## Maximum gap near the Fermi level and maximum atomic spin moment of point defects in crystals that contain chlorine from calculation

The following table reports calculated maximum gap near the Fermi level and maximum atomic spin moment for 6 point defects in crystals that contain chlorine, obtained with r2SCAN in GPAW.

```
crystal	crystal structure	defect	max. gap near the Fermi level (eV)	max. spin moment of an atom (μB)
SrClF	P4/nmm	12.5% O	4.55	0.49
InCl3	–	Zn-doped, sheet, cell of 32 atoms	4.40	0.06
CaCl2	Pnnm	Cl interstitial, cell of 25 atoms	4.23	0.27
Ca2Br3Cl	Pm	Ag-doped, cell of 24 atoms	4.18	0.33
RbNiCl3	P6_3/mmc	Rb vacancy, cell of 29 atoms	2.03	1.51
K2PdCl4	P4/mmm	K vacancy, cell of 27 atoms	1.77	0.14
```

Values of the maximum gap near the Fermi level span the interval between 1.77 eV, found for the K vacancy in K2PdCl4, and 4.55 eV, found for SrClF with 12.5% O. We find no evident connection between the maximum atomic spin moment and the maximum gap near the Fermi level for this set of crystals.